### Computed density of states near the Fermi level, Fermi velocity and lattice parameter c for a set of crystals of space group P6/mmm that contain boron

This table collects the density of states near the Fermi level, Fermi velocity and lattice parameter c of 7 crystals of space group P6/mmm that contain boron. The values come from PBEsol calculations carried out in ABINIT.

```
crystal  DOS within 0.2 eV of the Fermi level (states/eV per atom)  mean Fermi velocity (×10⁵ m/s)   c (Å)
NbB2                                                           0.3                           8.286  3.2932
MoB2                                                           0.5                           6.488  3.2858
LuB2                                                           0.3                           6.934  3.6413
MgB2                                                           0.2                           8.508  3.5082
VB2                                                            0.4                           5.036  2.9891
ScB2                                                           0.3                           6.067  3.4850
TaB2                                                           0.3                           8.869  3.2870
```

- LuB2 shows the largest lattice parameter c of the set, 3.6413 Å, and VB2 the smallest, 2.9891 Å.
- Where the density of states near the Fermi level is higher, the lattice parameter c is mostly smaller.
- The trend does not hold for MoB2 against VB2. Although MoB2 has a higher density of states near the Fermi level, 0.5 states/eV per atom compared with 0.4 states/eV per atom, its lattice parameter c of 3.2858 Å is larger than the 2.9891 Å of VB2.